## Results for crystals of space group R-3m: volume per atom and density

Here are 14 crystals of space group R-3m with their volume per atom and density, calculated with PBEsol using GPAW. As for the mean atomic mass, that is taken from the formula rather than calculated.

<table>
<tr><th>crystal</th><th>volume per atom (Å³)</th><th>density (g/cm³)</th><th>mean atomic mass (u)</th></tr>
<tr><td>CeIr3</td><td>17.44</td><td>17.1</td><td>179.2</td></tr>
<tr><td>AgW3</td><td>15.82</td><td>17.3</td><td>164.8</td></tr>
<tr><td>BaHgTe2</td><td>34.46</td><td>7.1</td><td>148.3</td></tr>
<tr><td>LuTlS2</td><td>23.96</td><td>7.7</td><td>110.9</td></tr>
<tr><td>Nb7Ni6</td><td>14.02</td><td>9.1</td><td>77.1</td></tr>
<tr><td>AlAgSe2</td><td>22.81</td><td>5.3</td><td>73.2</td></tr>
<tr><td>Zn5Ga3</td><td>15.48</td><td>7.2</td><td>67.0</td></tr>
<tr><td>TiTa2Nb2C5</td><td>10.78</td><td>10.1</td><td>65.6</td></tr>
<tr><td>ZnAl4Pd</td><td>17.14</td><td>4.5</td><td>46.6</td></tr>
<tr><td>K4CuP2</td><td>32.34</td><td>2.1</td><td>40.3</td></tr>
<tr><td>ZrGeO4</td><td>9.97</td><td>6.3</td><td>38.0</td></tr>
<tr><td>ZnBe</td><td>10.92</td><td>5.7</td><td>37.2</td></tr>
<tr><td>NaYF4</td><td>13.67</td><td>3.8</td><td>31.3</td></tr>
<tr><td>BeB12C2</td><td>7.39</td><td>2.4</td><td>10.9</td></tr>
</table>

AgW3 has the highest density in the table, at 17.3 g/cm³, and K4CuP2 the lowest, at 2.1 g/cm³. There is a tendency for a higher mean atomic mass to come with a higher density. BaHgTe2 and TiTa2Nb2C5 go the other way. The mean atomic mass is 148.3 u for BaHgTe2 and 65.6 u for TiTa2Nb2C5, so higher for BaHgTe2, but the density of BaHgTe2 is lower, 7.1 g/cm³ against 10.1 g/cm³. Because density is mean atomic mass over volume per atom, the larger volume per atom of BaHgTe2 (34.46 Å³, against 10.78 Å³ for TiTa2Nb2C5) outweighs its heavier atoms. That is why BaHgTe2 is the less dense one.